## Table of density, density of states near the Fermi level and volume per atom, crystals of space group P3m1 that contain nitrogen

Below are the density, density of states near the Fermi level and volume per atom of 11 crystals of space group P3m1 that contain nitrogen, each obtained from a PBE calculation in VASP. Whether each crystal can actually be made is not settled by these calculations. Some are known only on paper.

| crystal | density (g/cm³) | DOS within 0.2 eV of the Fermi level (states/eV per atom) | volume per atom (Å³) |
|---|---|---|---|
| TiVCrN3 | 5.9 | 0.49 | 9.06 |
| In3SbAsN | 5.7 | 0.19 | 26.77 |
| HfTiMoN3 | 9.6 | 0.53 | 10.50 |
| HfTiNbN3 | 9.3 | 0.41 | 10.72 |
| HfTa3C2N2 | 13.7 | 0.44 | 11.71 |
| In3AsPN | 5.4 | 0.13 | 23.78 |
| HfNbN2 | 8.8 | 0.68 | 14.07 |
| TaNbN | 11.6 | 0.40 | 13.68 |
| Ga2InSbN2 | 6.3 | 0.24 | 17.65 |
| TaW2CN2 | 15.3 | 0.34 | 10.66 |
| TaCr4CN4 | 8.7 | 0.59 | 8.76 |

In most cases, the volume per atom is smaller where the density of states near the Fermi level is higher. Compare HfNbN2 and TaW2CN2: density of states near the Fermi level 0.68 states/eV per atom against 0.34 states/eV per atom, volume per atom 14.07 Å³ against 10.66 Å³. Despite the higher density of states near the Fermi level, HfNbN2 has the larger volume per atom. Range of the volume per atom: from 8.76 Å³ for TaCr4CN4 to 26.77 Å³ for In3SbAsN.